The table below covers 8 point defects in crystals that contain carbon and gives the maximum shift of a host atom, defect formation energy, outward shift of the neighbours and density of states near the Fermi level of each. LDA calculations in GPAW supply every value.

```
crystal	crystal structure	defect	max. shift of a host atom (Å)	defect formation energy (eV)	mean outward shift of neighbours (Å)	DOS within 0.4 eV of the Fermi level (states/eV per atom)
Si2Ge3C	P3m1	C vacancy, cell of 23 atoms	1.341	-1.90	-0.24	0.21
Zr3TiC4	Pm-3m	Ti vacancy, cell of 31 atoms	0.178	8.56	0.18	0.29
TiTaNbC3	I4mm	C vacancy (next to 1 Nb, 1 Ta and 4 Ti), cell of 29 atoms	0.139	0.64	0.12	0.33
NbSiC2	P6_3mc	Nb vacancy, cell of 31 atoms	0.099	3.89	0.09	0.28
HfC	rock salt	Hf vacancy, cell of 31 atoms	0.089	9.71	0.09	0.25
TaNbWC3	I4mm	W-on-Ta antisite, cell of 30 atoms	0.048	1.65	-0.01	0.38
Hf2InC	P6_3/mmc	In vacancy, cell of 31 atoms	0.026	3.04	0.00	0.37
Ta2NbC3	P-3m1	Ta-on-Nb antisite, cell of 24 atoms	0.010	-0.07	-0.01	0.31
```

The defect formation energy and the outward shift of the neighbours tend to rise together: a higher defect formation energy usually comes with a larger outward shift of the neighbours. The tendency does not hold for the In vacancy in Hf2InC and the C vacancy in TiTaNbC3. Although the In vacancy in Hf2InC has a higher defect formation energy (3.04 eV, against 0.64 eV for the C vacancy in TiTaNbC3), its outward shift of the neighbours of 0.00 Å is smaller than the 0.12 Å of the C vacancy in TiTaNbC3. The Ti vacancy in Zr3TiC4 has the largest outward shift of the neighbours in the table, at 0.18 Å, and the C vacancy in Si2Ge3C has the smallest, at -0.24 Å.

Each defect energy describes a neutral defect whose atoms come from or go to the pure elements.